## Table of minimum direct gap, ionisation energy and surface energy for films that contain lead

I calculated the minimum direct gap, ionisation energy and surface energy for 13 films that contain lead with PBEsol, using the unnamed code, and list the results below.

| crystal | crystal structure | film | minimum direct gap (eV) | ionisation energy (eV) | surface energy (J/m²) |
|---|---|---|---|---|---|
| Pb2TeSe(001) | C2/m | 7.3 Å | 0.325 | 4.15 | 0.44 |
| PbSnS2(10-10) | R-3m | 8.3 Å | 0.477 | 4.57 | 0.41 |
| GePb2C(11-20) | R3m | 4.0 Å | 0.505 | 4.47 | 0.47 |
| CdPb4Te5(110) | I4/m | 21.2 Å | 0.721 | 4.50 | 0.32 |
| PbSe(110) | rock salt | 13.1 Å | 0.768 | 4.70 | 0.40 |
| PbTe(001) | rock salt | 9.7 Å | 0.778 | 4.55 | 0.27 |
| PbSbS2Br(100) | C2/m | 13.7 Å | 0.989 | 5.30 | 0.22 |
| Sn2Pb3Te4Se(100) | I4mm | 4.5 Å | 1.006 | 4.61 | 0.25 |
| CdPbAsP(010) | Cc | 4.3 Å | 1.092 | 5.17 | 0.45 |
| Pb3Te2S(100) | I4/mmm | 4.5 Å | 1.147 | 4.76 | 0.21 |
| Ti3Pb2O8(110) | C2/m | 10.6 Å | 2.501 | 5.48 | 0.56 |
| K2Ge2Pb2O7(10-10) | P-3 | 15.0 Å | 2.529 | 4.81 | 0.58 |
| Ca2PbF6(10-10) | P-3m1 | 13.7 Å | 4.858 | 6.59 | 0.59 |

- Ca2PbF6(10-10) has the highest ionisation energy in the table, at 6.59 eV, and Pb2TeSe(001) the lowest, at 4.15 eV.
- I see a general tendency for minimum direct gap and ionisation energy to increase together.
- Pb3Te2S(100) goes against this. Its minimum direct gap is larger than that of PbSbS2Br(100) (1.147 eV against 0.989 eV), yet its ionisation energy is lower (4.76 eV against 5.30 eV).
- I find a mean ionisation energy of 4.51 eV for the 5 crystals that contain tellurium and of 5.14 eV for the remainder.